This table holds calculated values of density of states near the Fermi level and Fermi velocity for 6 crystals of two elements. The calculations used WC and were run in SIESTA 5.4.2. The crystal structures had been relaxed with LDA before these calculations. Mean atomic masses are taken from the formulas and do not depend on the calculations.

| crystal | mean atomic mass (u) | DOS within 0.2 eV of the Fermi level (states/eV per atom) | mean Fermi velocity (×10⁵ m/s) |
|---|---|---|---|
| HfN (rock salt) | 96.25 | 0.291 | 11.35 |
| CuSn (NiAs type) | 91.13 | 0.315 | 11.91 |
| TiN (rock salt) | 30.94 | 0.390 | 7.51 |
| WMo (Cmmm) | 139.90 | 0.520 | 8.24 |
| FeNi3 (Cu3Au type) | 57.98 | 0.696 | 3.15 |
| WMo (R-3m) | 139.90 | 0.765 | 6.99 |

- As the density of states near the Fermi level grows, the Fermi velocity tends to fall, though not in every case.
- An exception appears between CuSn (density of states near the Fermi level 0.315 states/eV per atom, Fermi velocity 11.91 ×10⁵ m/s) and HfN (density of states near the Fermi level 0.291 states/eV per atom, Fermi velocity 11.35 ×10⁵ m/s). The density of states near the Fermi level is higher for CuSn, but its Fermi velocity is higher.
- At the top of the Fermi velocity range stands CuSn with 11.91 ×10⁵ m/s. At the bottom stands FeNi3 with 3.15 ×10⁵ m/s.